The table below lists the band gaps of 10 crystals of two elements, calculated with HSE06@PBE in GPAW. The structures were taken from an earlier relaxation with PBEsol. The mean atomic mass follows from the chemical formula, so it does not depend on the calculations.

| crystal | structure | band gap (eV) | mean atomic mass (u) |
|---|---|---|---|
| HfO2 | P2_1/c | 5.89 | 70 |
| ZrO2 | Pbca | 5.54 | 41 |
| Ga2O3 | Cmcm | 3.06 | 37 |
| SrH2 | fluorite | 1.74 | 30 |
| IrP2 | P2_1/c | 1.27 | 85 |
| GaH3 | Fd-3m | 1.16 | 18 |
| Si5Ge3 | Cm | 1.07 | 45 |
| PbSe | zinc blende | 0.94 | 143 |
| Si7Sn | P-4m2 | 0.81 | 39 |
| Al2Ru | Fddd | 0.52 | 52 |

Among these crystals, HfO2 has the largest band gap, at 5.89 eV, and Al2Ru the smallest, at 0.52 eV. Knowing the mean atomic mass of a crystal in this table gives no clear indication of its band gap. The mean band gap is 4.83 eV among the 3 crystals that contain oxygen and 1.07 eV among the others.